Calculated values of the degree of spin polarisation near the Fermi level, net spin moment per atom and density of states near the Fermi level for 16 crystals of space group Cmmm are summarized below. The calculations used PBE as implemented in SIESTA 5.4.2.

```
crystal    degree of spin polarisation (%)  net moment per atom (μB)  DOS within 0.2 eV of the Fermi level (states/eV per atom)
Ni5Pt                                77.35                      0.63                                                       1.63
Ni3Ag                                74.99                      0.41                                                       1.53
Co2PdPt                              72.69                      1.15                                                       1.22
Co2NiCu                              72.79                      1.01                                                       1.21
Fe3Co2Ni                             70.47                      2.10                                                       0.99
Fe3Co2Pd                             70.74                      2.09                                                       0.95
Fe4Co3Pt                             70.18                      2.17                                                       0.94
Fe3Co2Pt                             71.32                      2.07                                                       0.93
FeIr2Sn3                             35.35                      0.39                                                       0.87
Fe2Co3Pt                             65.92                      1.87                                                       0.86
FeNi                                 61.01                      1.68                                                       0.78
Fe2Ni3Pt3                            54.60                      1.22                                                       0.76
MnFe3Co2                             28.60                      2.17                                                       0.73
VSeO                                 85.45                      0.35                                                       0.56
MnFe4Co3                             14.62                      2.23                                                       0.55
LiFeH4                               87.25                      0.29                                                       0.45
```

The net spin moment per atom ranges from 0.29 μB for LiFeH4 to 2.23 μB for MnFe4Co3. The net spin moment per atom and the degree of spin polarisation near the Fermi level broadly move in opposite directions: a larger net spin moment per atom usually goes with a lower degree of spin polarisation near the Fermi level. An example that departs from the trend is Fe3Co2Pt. Its net spin moment per atom of 2.07 μB lies above the 0.39 μB of FeIr2Sn3, yet its degree of spin polarisation near the Fermi level is higher: 71.32 % against 35.35 %. A mean net spin moment per atom of 1.87 μB is found for the 9 crystals that contain cobalt, compared with 0.71 μB for the rest.